What follows is a table of 20 crystals of two elements together with their elastic constant C11, bulk modulus and Debye temperature, each value calculated with SevenNet-0 in SevenNet.

```
crystal               C11 (GPa)  bulk modulus (GPa)  elastic Debye temperature (K)
WB3 (R-3m)                  494                 287                         552.65
ZrN (rock salt)             467                 263                         548.41
MoB2 (P6/mmm)               459                 313                         390.44
Ni3Ir (R-3m)                391                 247                         356.62
MgB2 (P6/mmm)               359                 144                         815.08
Co2Ni (CdI2 type)           295                 174                         417.30
Co2P (antifluorite)         281                 202                         415.59
NbMo2 (I4/mmm)              281                 223                         252.21
AlRu (CsCl type)            241                 177                         380.63
MnNi3 (Cu3Au type)          240                 181                         394.05
ZrGe (rock salt)            216                 107                         259.66
InRh (CsCl type)            186                 158                         248.44
In2Co3 (P-3m1)              172                 114                         220.85
W3Sb7 (Im-3m)               154                 121                         204.42
CuAg (WC type)              129                 101                         218.13
CdPd (P4/mmm)               126                 114                         178.03
PbS (rock salt)             110                  50                         195.25
MnAl3 (Cu3Au type)           94                  86                         292.91
In2Au (antifluorite)         60                  47                         110.09
Ge3Sn5 (P-43m)               55                  41                         156.55
```

For most pairs of crystals in the table, the one whose elastic constant C11 is higher also has the higher bulk modulus. The tendency does not hold for MgB2 and MnNi3. Here the crystal with the higher elastic constant C11 is MgB2 (359 GPa against 240 GPa), but the bulk modulus of MgB2 (144 GPa) is lower than that of MnNi3 (181 GPa).

Averaged over the 3 crystals that contain boron, the bulk modulus is 248 GPa. For the rest of the table the mean is 142 GPa. Among all entries, MoB2 shows the highest bulk modulus and Ge3Sn5 the lowest bulk modulus, with values of 313 GPa and 41 GPa respectively.